The degree of spin polarisation near the Fermi level, density, mean nearest-neighbour distance and maximum atomic spin moment given below for 16 crystals that contain iron were obtained from PBE calculations performed with Quantum ESPRESSO.

| crystal | structure | degree of spin polarisation (%) | density (g/cm³) | mean nearest-neighbour distance (Å) | max. spin moment of an atom (μB) |
|---|---|---|---|---|---|
| FeCoPd | I4mm | 66 | 9.4 | 2.492 | 2.88 |
| FeCo2Pt2 | I4/mmm | 58 | 14.3 | 2.512 | 2.78 |
| FeCo2Ni2 | I4/mmm | 70 | 8.7 | 2.470 | 2.63 |
| FeSi2 | fluorite | 5 | 4.8 | 2.333 | 0.22 |
| Fe2Co2NiPt | P4/mmm | 67 | 11.0 | 2.457 | 2.80 |
| Fe2PdPt | P4/mmm | 51 | 12.3 | 2.690 | 3.02 |
| TiFeO3 | R-3 | 100 | 4.8 | 1.936 | 3.40 |
| FeCo2Ni | R-3m | 71 | 8.7 | 2.497 | 2.49 |
| FePdRh2 | P4mm | 6 | 10.9 | 2.655 | 2.97 |
| Fe2Ni3 | I4/mmm | 55 | 8.5 | 2.510 | 2.69 |
| FePtAs | P-62m | 68 | 12.0 | 2.509 | 2.74 |
| FeNi | WC type | 59 | 8.4 | 2.515 | 2.56 |
| FeCoPd2 | Cmmm | 70 | 10.0 | 2.676 | 3.11 |
| LiScFe2O4 | P4/mmm | 58 | 4.6 | 2.004 | 2.48 |
| FeCo | P2_1/m | 65 | 8.3 | 2.431 | 2.67 |
| MnFeNi3Pt3 | P-4m2 | 30 | 13.7 | 2.601 | 3.63 |

The values of density span the interval between 4.6 g/cm³, for LiScFe2O4, and 14.3 g/cm³, for FeCo2Pt2. The mean nearest-neighbour distance and the density are positively correlated in this set, in that a larger mean nearest-neighbour distance usually goes together with a higher density. A comparison of FeNi and Fe2Co2NiPt runs against this tendency. FeNi has the larger mean nearest-neighbour distance of the two (2.515 Å against 2.457 Å), while its density (8.4 g/cm³) is lower than that of Fe2Co2NiPt (11.0 g/cm³). A comparison of FeCoPd2 with FeCo2Pt2 gives a further counter-example. Despite its larger mean nearest-neighbour distance (2.676 Å, against 2.512 Å for FeCo2Pt2), FeCoPd2 shows a density of 10.0 g/cm³, which is lower than the value of 14.3 g/cm³ obtained for FeCo2Pt2. Taking the 5 entries that contain platinum separately, we obtain a mean density of 12.7 g/cm³, against 7.9 g/cm³ for the rest of the table. FeCo2Pt2 (2.512 Å) and Fe2Ni3 (2.510 Å) differ little in mean nearest-neighbour distance. Their densities, 14.3 g/cm³ and 8.5 g/cm³, are however clearly distinct. The densities reported here may be slightly low, as PBE usually yields volumes a little larger than measured.